### Sheets that contain tin: ionisation energy, minimum direct gap and electron affinity

Below are the ionisation energy, minimum direct gap and electron affinity for 7 sheets that contain tin, calculated with PBE as implemented in GPAW. These calculations start from structures that had already been relaxed with rev-vdW-DF2.

\begin{tabular}{lrrrr}
\hline
crystal & form & ionisation energy (eV) & minimum direct gap (eV) & electron affinity (eV) \\
\hline
GeSnS2 & single layer & 4.805 & 1.438 & 3.83 \\
PtSnP2Se6 & single layer & 5.149 & 0.993 & 4.16 \\
SnSe & 3 layers & 4.272 & 0.924 & 3.52 \\
SnSb2Te4 & turned 180°, Te over Te & 4.808 & 0.665 & 4.25 \\
ZrSn2Se6 & 2 layers & 5.730 & 0.604 & 5.54 \\
SnBiSbTe4 & 2 layers & 4.771 & 0.428 & 4.34 \\
GeSnSb4Te8 & 2 layers & 4.378 & 0.402 & 3.98 \\
\hline
\end{tabular}

There is a general tendency for the ionisation energy to be higher where the electron affinity is larger, with some exceptions. One pair that goes against the trend is SnBiSbTe4 and PtSnP2Se6. The electron affinity is 4.34 eV for SnBiSbTe4 and 4.16 eV for PtSnP2Se6, while the ionisation energy is 4.771 eV and 5.149 eV, so the ionisation energy of SnBiSbTe4 is lower despite its larger electron affinity. The ionisation energy is highest for ZrSn2Se6, at 5.730 eV, and lowest for SnSe, at 4.272 eV.